# Results for crystals of space group P-6m2: elastic constant C44, density of states near the Fermi level and minimum optical phonon frequency

The table below lists the elastic constant C44, density of states near the Fermi level and minimum optical phonon frequency of 7 crystals of space group P-6m2, as calculated with PBE in CP2K 2026.2.

| crystal | C44 (GPa) | DOS within 0.2 eV of the Fermi level (states/eV per atom) | min. optical phonon at Γ (cm⁻¹) |
|---|---|---|---|
| NbMoN2 | 154 | 0.46 | 178 |
| PtRu5 | 127 | 0.95 | 70 |
| ZrHfN2 | 111 | 0.27 | 146 |
| W2MoN3 | 81 | 0.54 | 80 |
| BaSrZn2Ge2 | 23 | 0.37 | 62 |
| BaCaZn2Ge2 | 22 | 0.38 | 61 |
| Ge3Pb | 22 | 0.16 | 23 |

- Averaged over the 3 crystals that contain germanium, the elastic constant C44 is 22 GPa. For the others, the average is 118 GPa.
- The data indicate that minimum optical phonon frequency and elastic constant C44 tend to increase together. A higher minimum optical phonon frequency is mostly accompanied by a higher elastic constant C44.
- One exception is ZrHfN2, compared with PtRu5. Although the minimum optical phonon frequency of ZrHfN2 is higher (146 cm⁻¹ against 70 cm⁻¹), its elastic constant C44 (111 GPa) is lower than that of PtRu5 (127 GPa).